# Calculated densities of states near the Fermi level for crystals that contain iridium

I calculated the densities of states near the Fermi level of 11 crystals that contain iridium with PW91 in GPAW 26.7.0, and the results are in the table below. The crystal structures were relaxed beforehand with a different method, PBE. The mean atomic mass column does not come from the calculations but from the chemical formula.

| crystal | DOS within 0.2 eV of the Fermi level (states/eV per atom) | mean atomic mass (u) |
|---|---|---|
| TaIr (P4/mmm) | 0.74 | 187 |
| HgIr3N (Pm-3m) | 0.86 | 158 |
| CdIr3N (Pm-3m) | 0.85 | 141 |
| LaIr2As2 (P4/nmm) | 0.58 | 135 |
| Ni2AuIr (Pmmm) | 1.48 | 127 |
| MgIr3N (Pm-3m) | 0.80 | 123 |
| Pt2Ir2Si3Ge (Pm) | 0.15 | 116 |
| IrSi (Pnma) | 0.40 | 110 |
| TaNiIr2Si4 (Pm) | 0.43 | 92 |
| NiIrSi2 (Pmc2_1) | 0.33 | 77 |
| TiIrO4 (Cmmm) | 0.38 | 51 |

On the whole, the density of states near the Fermi level tends to be higher where the mean atomic mass is higher. This does not hold for TaIr and Ni2AuIr. Although TaIr has a higher mean atomic mass, 187 u against 127 u, its density of states near the Fermi level of 0.74 states/eV per atom is lower than the 1.48 states/eV per atom of Ni2AuIr. Ni2AuIr has the highest density of states near the Fermi level in the table, 1.48 states/eV per atom, and Pt2Ir2Si3Ge the lowest, 0.15 states/eV per atom.